The table lists Young's modulus and lattice parameter a for 8 crystals with the zinc-blende structure, calculated with r2SCAN+rVV10 in VASP 6.6.1.

```
crystal  Young's modulus (GPa)  a (Å)
BN                       903.2   3.61
BP                       393.4   4.53
BAs                      312.5   4.78
YN                        90.7   5.26
InAs                      72.8   6.09
InSb                      57.8   6.53
CdSe                      39.2   6.11
HgTe                      36.3   6.54
```

As a rule, where the lattice parameter a is larger, the Young's modulus is lower. Compare InSb with CdSe: the lattice parameter a of InSb is larger at 6.53 Å (against 6.11 Å), but its Young's modulus of 57.8 GPa is higher than the 39.2 GPa of CdSe. The largest lattice parameter a belongs to HgTe (6.54 Å), the smallest to BN (3.61 Å). Splitting the table gives a mean lattice parameter a of 4.31 Å for the 3 crystals that contain boron and 6.11 Å for the rest. The series BN 3.61 Å, BP 4.53 Å, BAs 4.78 Å shows the lattice parameter a increasing steadily down the group.